# Crystals of space group P3m1 that contain palladium: density and lattice parameter a

Below are 15 crystals of space group P3m1 that contain palladium. For each one the density and lattice parameter a were calculated with r2SCAN, using VASP.

```
crystal       density (g/cm³)   a (Å)
AgAu3Pd                 13.92  4.4736
CuAu3Pd                 13.90  4.4144
In3Ni2Au3Pd4            12.61  4.4719
AuPd2SnSb               10.87  4.4966
AuPdSn2                 10.48  4.1803
In3Co3Ni2Pd4             9.97  4.3699
InCuPdBi                 9.97  4.1963
CuPdSnBi                 9.95  4.2275
Ag2PdSn                  9.83  3.1054
V3Pd3Pt2Ge2              9.62  4.0503
PdPtPI                   9.48  3.6523
Ni5Pd3Si2Ge2             8.78  3.9349
Ni2Pd5Si2Ge2             8.65  3.9216
Al3Ni2Cu3Pd4             8.65  4.1856
PdTeSe                   7.69  3.9226
```

Crystals with a larger lattice parameter a mostly have a higher density as well. Not every pair follows the trend. Take Al3Ni2Cu3Pd4 and Ag2PdSn, with a lattice parameter a of 4.1856 Å and 3.1054 Å. The density values are 8.65 g/cm³ and 9.83 g/cm³. So the density of Al3Ni2Cu3Pd4 is lower, against the trend. Compare CuPdSnBi and AuPdSn2 as well. The lattice parameter a is 4.2275 Å for CuPdSnBi and 4.1803 Å for AuPdSn2. The larger lattice parameter a thus belongs to CuPdSnBi. Even so, the density of CuPdSnBi (9.95 g/cm³) is lower than that of AuPdSn2 (10.48 g/cm³).